# Computed change in volume per atom, maximum gap near the Fermi level and distance to the site's neighbours, point defects in crystals that contain zinc

Below are calculated values of change in volume per atom, maximum gap near the Fermi level and distance to the site's neighbours for 10 point defects in crystals that contain zinc. All calculations used r2SCAN in the unnamed code.

| crystal | crystal structure | defect | change in volume (%) | max. gap near the Fermi level (eV) | mean distance to neighbours (Å) |
|---|---|---|---|---|---|
| La2Zn2SbAsO2 | P4mm | Al-doped, cell of 32 atoms | 0.305 | 0.31 | 2.8100 |
| MgZn2Te3 | Imm2 | In-doped, cell of 30 atoms | 2.715 | 1.67 | 2.9396 |
| Mg3Zn2O5 | Immm | B-doped, cell of 50 atoms | 0.910 | 3.02 | 1.8795 |
| ZnMoO4 | P2/c | S-doped, cell of 48 atoms | 2.794 | 1.64 | 2.3305 |
| ZnGeAs2 | I-42d | Te-doped, cell of 32 atoms | 2.755 | 0.46 | 2.6778 |
| Mg2Zn4Te3S3 | Cm | Au-doped, cell of 36 atoms | −0.304 | 1.08 | 2.7114 |
| MgZnCd2S4 | P3m1 | Mn-doped, cell of 32 atoms | 0.641 | 1.91 | 2.4593 |
| ZnSnP2 | I-42d | 5% Br | 1.902 | 0.70 | 2.8260 |
| ZnGaNO | Pca2_1 | Ti-doped, cell of 32 atoms | 1.472 | 2.00 | 1.9103 |
| Zn2Si2As3P | C2 | In-doped, cell of 48 atoms | 1.373 | 1.43 | 2.5604 |

The extremes of maximum gap near the Fermi level are 3.02 eV for B-doped Mg3Zn2O5 and 0.31 eV for Al-doped La2Zn2SbAsO2. Sorting by distance to the site's neighbours shows a tendency: a larger distance to the site's neighbours is usually paired with a smaller maximum gap near the Fermi level. Compare In-doped MgZn2Te3 and Te-doped ZnGeAs2. The distance to the site's neighbours is 2.9396 Å for In-doped MgZn2Te3 and 2.6778 Å for Te-doped ZnGeAs2, and the maximum gap near the Fermi level is 1.67 eV for In-doped MgZn2Te3 and 0.46 eV for Te-doped ZnGeAs2. The crystal with the larger distance to the site's neighbours thus has the larger maximum gap near the Fermi level, against the tendency. Averaged over the 3 crystals that contain arsenic, the maximum gap near the Fermi level is 0.73 eV. Over the remaining crystals it is 1.72 eV.